**Crystals with the half-Heusler structure: minimum direct gap and volume per atom**

Calculations with r2SCAN in the unnamed code gave the minimum direct gap and volume per atom of 10 crystals with the half-Heusler structure shown in the table.

<table>
<tr><th>crystal</th><th>minimum direct gap (eV)</th><th>volume per atom (Å³)</th></tr>
<tr><td>HfRhBi</td><td>0.52</td><td>21.631</td></tr>
<tr><td>ThNiSn</td><td>0.53</td><td>23.538</td></tr>
<tr><td>ThPdSn</td><td>0.66</td><td>25.961</td></tr>
<tr><td>ThPtSn</td><td>0.88</td><td>26.169</td></tr>
<tr><td>LuNiSb</td><td>1.35</td><td>20.097</td></tr>
<tr><td>NbRuSb</td><td>1.77</td><td>19.494</td></tr>
<tr><td>ZrCoBi</td><td>1.88</td><td>19.707</td></tr>
<tr><td>ZrPtSn</td><td>1.89</td><td>21.618</td></tr>
<tr><td>TiCoSb</td><td>1.93</td><td>16.707</td></tr>
<tr><td>RbLiSe</td><td>2.60</td><td>33.327</td></tr>
</table>

Volume per atom: maximum 33.327 Å³ for RbLiSe, minimum 16.707 Å³ for TiCoSb. The values of minimum direct gap give no clear indication of volume per atom here.